For 11 crystals that contain iron, the density, volume per atom and formation energy were calculated with PBEsol using VASP 6.6.1. The results are given in the table below. The values of mean atomic mass were taken from the formulas and were not part of the computed results.

```
crystal            density (g/cm³)  mean atomic mass (u)  volume per atom (Å³)  formation energy (eV/atom)
FeRu2Pb (Heusler)            12.70                116.30                  15.2                      0.4134
MnFePb4 (I422)               11.93                156.60                  21.8                      0.2664
FeCu (R-3m)                   8.87                 59.70                  11.2                      0.1623
Fe2CoPt (Cmmm)               12.40                 91.43                  12.2                     -0.0440
InFeH2Se4 (Pm)                5.26                 61.07                  19.3                     -0.1356
Fe3B (Cmcm)                   7.97                 44.59                   9.3                     -0.2542
Fe2S3 (R-3c)                  5.25                 41.57                  13.1                     -0.5785
Fe2NClF2 (Pmmm)               4.72                 33.19                  11.7                     -0.9167
BaFe2S3 (Cmcm)                5.04                 57.53                  19.0                     -1.0767
Fe2PbO4 (Ama2)                5.89                 54.70                  15.4                     -1.1008
MgFe3O4 (Pm-3m)               5.56                 31.98                   9.6                     -1.3526
```

Among these crystals, the formation energy reached its maximum of 0.4134 eV/atom for FeRu2Pb and its minimum of -1.3526 eV/atom for MgFe3O4. A tendency was seen for the formation energy to be higher in crystals with a higher mean atomic mass. For BaFe2S3 and Fe3B, the relation was reversed: BaFe2S3 had the higher mean atomic mass (57.53 u, compared with 44.59 u), yet its formation energy (-1.0767 eV/atom) was lower than that of Fe3B (-0.2542 eV/atom).